The distance to the site's neighbours and maximum gap near the Fermi level given here for 8 point defects in crystals that contain indium are calculated values, obtained with PBE in VASP 6.6.1.

```
crystal     crystal structure                      defect  mean distance to neighbours (Å)  max. gap near the Fermi level (eV)
In2S3                    R-3c  Mg-doped, cell of 30 atoms                             2.61                               0.577
Al3Ga2InN6                 Cm                    16.7% Ge                             1.95                               1.668
LiInO2               I4_1/amd                    12.5% Zn                             2.16                               1.375
AlGaIn2N4                P3m1  Zn-doped, cell of 32 atoms                             2.10                               0.485
AlInP2                  P-4m2                    6.25% Ge                             2.54                               1.159
Y6ScInN8                 C2/m  Zr-doped, cell of 32 atoms                             2.33                               0.513
InTeI                       –               25% Sb, sheet                             2.95                               1.365
YAlInN3                  P3m1   O-doped, cell of 24 atoms                             2.34                               1.551
```

No clear relation between the maximum gap near the Fermi level and the distance to the site's neighbours is apparent in this table. For the 4 crystals that contain nitrogen, the mean distance to the site's neighbours amounts to 2.18 Å. For all others it is 2.56 Å.